## Calculated electron affinity, band gap and ionisation energy for sheets that contain antimony

This brief collects calculated values of electron affinity, band gap and ionisation energy for 16 sheets that contain antimony. All calculations were done with HSE06@PBE in GPAW. Before these calculations, all structures were relaxed with r2SCAN+D3(BJ).

| crystal | form | electron affinity (eV) | band gap (eV) | ionisation energy (eV) |
|---|---|---|---|---|
| Sb4Te5Se | 2 layers | 4.2 | 0.648 | 4.88 |
| Bi2Sb2Te5Se | 3 layers | 4.4 | 0.608 | 5.03 |
| Bi3SbTe6 | single layer | 4.2 | 1.300 | 5.46 |
| BiSbTeSe2 | 3 layers | 4.5 | 1.052 | 5.60 |
| AgSbP2Se6 | 2 layers | 3.8 | 1.897 | 5.73 |
| BiSb3Se6 | single layer | 4.7 | 1.076 | 5.78 |
| Sb2S3 | 2 layers | 3.9 | 1.956 | 5.84 |
| BiSb3Te2Se4 | single layer | 4.5 | 1.359 | 5.84 |
| Sb2S2O | single layer | 3.1 | 2.739 | 5.85 |
| BiSbS2I2 | 2 layers | 3.8 | 2.332 | 6.11 |
| BiSbI6 | 3 layers | 3.8 | 2.634 | 6.45 |
| SbI3 | single layer | 3.7 | 2.821 | 6.50 |
| Ge3Sb2O9 | 2 layers | 1.8 | 4.776 | 6.53 |
| YSbI6 | single layer | 3.2 | 3.474 | 6.66 |
| SbAsO4 | 2 layers | 2.5 | 4.799 | 7.28 |
| SbPO4 | 2 layers | 1.8 | 5.480 | 7.28 |

The largest band gap in the table belongs to SbPO4, at 5.480 eV, and the smallest to Bi2Sb2Te5Se, at 0.608 eV. In most cases, a crystal whose band gap is larger also has a higher ionisation energy. Compare Sb4Te5Se with Bi2Sb2Te5Se: the band gap is 0.648 eV for Sb4Te5Se and 0.608 eV for Bi2Sb2Te5Se, so Sb4Te5Se has the larger band gap. Its ionisation energy, however, is lower, 4.88 eV against 5.03 eV.